## Table of band gap and effective hole mass for single layers

Listed are 6 single layers with their band gap and effective hole mass, all calculated with PBEsol as implemented in Quantum ESPRESSO.

| crystal | band gap (eV) | hole mass (mₑ) |
|---|---|---|
| KBiCl4 | 2.7 | 4.592 |
| CaCl2 | 5.7 | 3.091 |
| MgH2O2 | 3.3 | 1.095 |
| Na2O | 1.0 | 1.085 |
| LiBiBr4 | 2.5 | 1.067 |
| WO2 | 1.4 | 0.760 |

The band gap ranges from 1.0 eV for Na2O to 5.7 eV for CaCl2. A larger effective hole mass generally goes with a larger band gap across these crystals. The tendency does not hold for KBiCl4 and CaCl2. With a larger effective hole mass (4.592 mₑ against 3.091 mₑ), KBiCl4 still has a smaller band gap (2.7 eV against 5.7 eV). MgH2O2 and Na2O have nearly the same effective hole mass (1.095 mₑ and 1.085 mₑ) but clearly different band gaps (3.3 eV and 1.0 eV).